**Crystals that contain cadmium and their calculated mean nearest-neighbour distance, minimum optical phonon frequency, maximum zone-centre phonon frequency without LO shift and formation energy**

Below are calculated values of the mean nearest-neighbour distance, minimum optical phonon frequency, maximum zone-centre phonon frequency without LO shift and formation energy for 8 crystals that contain cadmium, obtained with MACE-MPA-0 in MACE.

| crystal | mean nearest-neighbour distance (Å) | min. optical phonon at Γ (cm⁻¹) | max. phonon at Γ, no LO shift (cm⁻¹) | formation energy (eV/atom) |
|---|---|---|---|---|
| CaCdSnH2 (P3m1) | 2.038 | -44.25 | 1256.28 | -0.221 |
| CdAl2O4 (R3m) | 1.925 | 90.07 | 681.17 | -2.532 |
| Mg3CdTe3Se (Pmm2) | 2.721 | 37.14 | 253.15 | -0.856 |
| HgCdSe2 (P3m1) | 2.707 | 28.63 | 160.35 | -0.425 |
| Hf4AlCdC2 (P-6m2) | 2.469 | 43.70 | 450.42 | -0.677 |
| MgCdSn2O6 (Pmn2_1) | 2.102 | -47.76 | 694.17 | -1.858 |
| ZnCd2HgTe4 (Pm) | 2.787 | 23.33 | 153.63 | -0.409 |
| Zn4CdCoAu2 (R-3m) | 2.603 | 39.93 | 179.34 | -0.046 |

There is a general tendency for the mean nearest-neighbour distance to be smaller where the maximum zone-centre phonon frequency without LO shift is higher. CaCdSnH2 and CdAl2O4 go against this tendency: with a maximum zone-centre phonon frequency without LO shift of 1256.28 cm⁻¹, CaCdSnH2 exceeds CdAl2O4 (681.17 cm⁻¹) in this respect, yet its mean nearest-neighbour distance, 2.038 Å, is larger than that of CdAl2O4, 1.925 Å. Across the table, the maximum zone-centre phonon frequency without LO shift ranges from 153.63 cm⁻¹ for ZnCd2HgTe4 to 1256.28 cm⁻¹ for CaCdSnH2.

Where the phonon table shows a negative frequency, this denotes an imaginary frequency, so the structure cannot be considered stable in this form.